Crystals that contain niobium compared by density, formation energy and volume per atom

The table lists the density, formation energy and volume per atom of 11 crystals that contain niobium, calculated with PBEsol in Quantum ESPRESSO. Values of the mean atomic mass follow from the composition and were not obtained from the calculations.

| crystal | structure | density (g/cm³) | formation energy (eV/atom) | volume per atom (Å³) | mean atomic mass (u) |
|---|---|---|---|---|---|
| Cs2NbF6 | P-3m1 | 4.626 | −2.9946 | 18.852 | 53 |
| Ba2SrNb3O9 | P-3m1 | 6.498 | −2.9630 | 13.373 | 52 |
| ZrTiNb2O8 | Pm | 5.923 | −2.9092 | 10.581 | 38 |
| TaNbP2O10 | P4mm | 4.937 | −2.6022 | 11.912 | 35 |
| TaNbIn2O8 | P2 | 7.271 | −2.3871 | 12.018 | 53 |
| Zr4NbN5 | R-3m | 7.619 | −1.8198 | 11.505 | 53 |
| Ti2NbCN2 | Imm2 | 6.383 | −1.4576 | 9.914 | 38 |
| Y2Nb2SeSN4 | P-6m2 | 5.920 | −1.4514 | 14.887 | 53 |
| ZrTaNbSi6 | P2 | 6.611 | −0.6344 | 14.892 | 59 |
| TaNbTe5Se3 | P1 | 7.283 | −0.3935 | 26.191 | 115 |
| NbAlMo2 | P4/mmm | 8.222 | −0.0508 | 15.742 | 78 |

Crystals with a larger volume per atom mostly also have a higher mean atomic mass. One exception is Ba2SrNb3O9. Its volume per atom is larger than that of Zr4NbN5 (13.373 Å³ against 11.505 Å³), but its mean atomic mass, 52 u, is lower than that of Zr4NbN5, 53 u.